For each of 6 films that contain cadmium the table gives electron affinity, minimum direct gap and ionisation energy from revPBE calculations run in SIESTA. All crystal structures had been relaxed with PBEsol before these calculations.

| crystal | crystal structure | film | electron affinity (eV) | minimum direct gap (eV) | ionisation energy (eV) |
|---|---|---|---|---|---|
| Mg2CdO3(100) | C2/m | 6.6 Å | 2.61 | 2.103 | 4.41 |
| CdTiO3(10-11) | R-3 | 17.3 Å | 2.86 | 2.991 | 5.75 |
| CdHgTeS(11-20) | R3m | 4.4 Å | 3.25 | 2.110 | 5.36 |
| Cd3TeSeS(11-20) | P3m1 | 8.7 Å | 3.78 | 1.706 | 5.48 |
| HgCdSe2(11-20) | P3m1 | 6.5 Å | 3.86 | 1.735 | 5.59 |
| CdGeP2(110) | I-42d | 4.0 Å | 4.12 | 1.305 | 5.41 |

Crystals with a larger electron affinity tend to have a smaller minimum direct gap. The tendency fails for CdTiO3(10-11) compared with Mg2CdO3(100). Its electron affinity is larger (2.86 eV against 2.61 eV), but its minimum direct gap is larger (2.991 eV against 2.103 eV). The minimum direct gap is largest for CdTiO3(10-11) (2.991 eV) and smallest for CdGeP2(110) (1.305 eV).